The table lists 15 films that contain tin. For each crystal it gives the surface energy and work function. All values were calculated with LDA in GPAW 26.7.0.

| crystal | crystal structure | film | surface energy (J/m²) | work function (eV) |
|---|---|---|---|---|
| LiAuSn2(10-10) | P-3m1 | 3.7 Å | 0.69 | 4.438 |
| ZnSnSb2(110) | I-42d | 6.6 Å | 0.64 | 4.920 |
| SnSe(001) | rock salt | 14.9 Å | 0.33 | 4.193 |
| Sc2Ni2Sn(100) | P4/mbm | 7.0 Å | 1.79 | 3.727 |
| Cu2SnS3(010) | Cc | 5.6 Å | 0.61 | 5.174 |
| AuSn(11-20) | NiAs type | 8.6 Å | 0.87 | 4.686 |
| CuSn(10-10) | NiAs type | 7.1 Å | 1.08 | 4.428 |
| PtSn4(001) | Ccce | 12.7 Å | 0.86 | 4.500 |
| Pd2GeSn(100) | Pmn2_1 | 5.3 Å | 1.33 | 4.621 |
| AuSn4(110) | Ccce | 8.5 Å | 0.59 | 4.347 |
| Li2AgSn(110) | Heusler | 4.5 Å | 0.63 | 3.611 |
| CaSn(010) | Cmcm | 11.3 Å | 0.51 | 2.740 |
| SrAg2Sn2(100) | I4/mmm | 4.6 Å | 0.85 | 4.064 |
| Ni3Sn4(001) | C2/m | 5.0 Å | 1.10 | 4.627 |
| MoSn2(0001) | P6_222 | 9.8 Å | 1.33 | 4.436 |

The surface energy and the work function seem unrelated in this set.